# Table of distance to the site's neighbours and change in volume per atom for phosphorus-doped crystals

For 14 phosphorus-doped crystals, the table gives the distance to the site's neighbours and change in volume per atom, all calculated in MACE at the MACE-MPA-0 level.

```
crystal     crystal structure                     defect  mean distance to neighbours (Å)  change in volume (%)
BAs                  wurtzite  P-doped, cell of 36 atoms                           2.0249                  -0.9
B2SbAs                    R3m  P-doped, cell of 64 atoms                           2.0715                  -0.4
BaCu2O2              I4_1/amd  P-doped, cell of 30 atoms                           2.1356                   3.3
Tl3AsSe3                  R3m  P-doped, cell of 28 atoms                           2.2582                  -0.9
InGaZnO4                  R3m  P-doped, cell of 28 atoms                           2.3434                   4.3
Si9Ge                     R3m  P-doped, cell of 40 atoms                           2.3575                  -1.0
AlAgO2                 Pna2_1  P-doped, cell of 32 atoms                           2.3603                   3.4
TaNbCN                   P3m1  P-doped, cell of 32 atoms                           2.3612                   2.7
Sc3InO                  Pm-3m  P-doped, cell of 35 atoms                           2.4136                   3.9
ZrHf3Nb2N6               P3m1  P-doped, cell of 36 atoms                           2.4300                   2.1
Zr2N                 P4_2/mnm  P-doped, cell of 24 atoms                           2.4603                   3.9
Zr5HfN6                  Pmmm  P-doped, cell of 24 atoms                           2.4654                   3.1
MgCd3S4                 P-43m  P-doped, cell of 32 atoms                           2.4862                   0.6
Mg4Te2SeS                  Pm  P-doped, cell of 32 atoms                           2.4875                   0.5
```

Knowing the distance to the site's neighbours of a crystal here doesn't tell you much about its change in volume per atom. Although the distance to the site's neighbours of P-doped InGaZnO4 (2.3434 Å) is close to that of P-doped Si9Ge (2.3575 Å), the change in volume per atom is quite different: 4.3 % for P-doped InGaZnO4 and -1.0 % for P-doped Si9Ge.